### Electron affinity, minimum direct gap and ionisation energy for a set of films that contain sulfur

For 11 films that contain sulfur, the electron affinity, minimum direct gap and ionisation energy were calculated with WC, using GPAW, and the results are collected in the following table. Before the values were computed, the structures were relaxed with PBE.

| crystal | crystal structure | film | electron affinity (eV) | minimum direct gap (eV) | ionisation energy (eV) |
|---|---|---|---|---|---|
| KBiS2(11-20) | R-3m | 4.2 Å | 2.203 | 2.3 | 4.4 |
| ZnS(10-10) | wurtzite | 6.7 Å | 3.818 | 2.3 | 6.1 |
| PbS(110) | rock salt | 4.2 Å | 2.986 | 1.9 | 4.7 |
| Cd2SeS(11-20) | R3m | 8.6 Å | 4.456 | 1.4 | 5.9 |
| Cd2HgSeS2(11-20) | P3m1 | 6.4 Å | 4.455 | 1.3 | 5.7 |
| BiS2(001) | C2/m | 22.0 Å | 3.815 | 1.3 | 4.9 |
| Pb2TeS(11-20) | R-3m | 8.9 Å | 3.635 | 1.2 | 4.8 |
| GaAuTeS(11-20) | R3m | 8.5 Å | 4.216 | 1.1 | 5.3 |
| Pb2SeS(110) | P4/mmm | 12.2 Å | 3.512 | 1.0 | 4.6 |
| SnPb2SeS2(11-20) | P3m1 | 6.4 Å | 3.769 | 0.8 | 4.3 |
| In2CS(11-20) | R3m | 5.8 Å | 4.349 | 0.4 | 4.7 |

At one end of the range lies ZnS(10-10), whose ionisation energy of 6.1 eV is the highest in the table. At the other end lies SnPb2SeS2(11-20), with 4.3 eV. A tendency can be seen in the table: where the ionisation energy is higher, the electron affinity is usually larger too. Exceptions do occur. For PbS(110), an ionisation energy of 4.7 eV is found together with an electron affinity of 2.986 eV, and for SnPb2SeS2(11-20), an ionisation energy of 4.3 eV together with an electron affinity of 3.769 eV. Thus PbS(110) has the higher ionisation energy, but its electron affinity is smaller. Likewise, the tendency is not followed by BiS2(001) and In2CS(11-20). For BiS2(001), an ionisation energy of 4.9 eV is found, against 4.7 eV for In2CS(11-20), while the electron affinity of BiS2(001) (3.815 eV) is smaller than that of In2CS(11-20) (4.349 eV).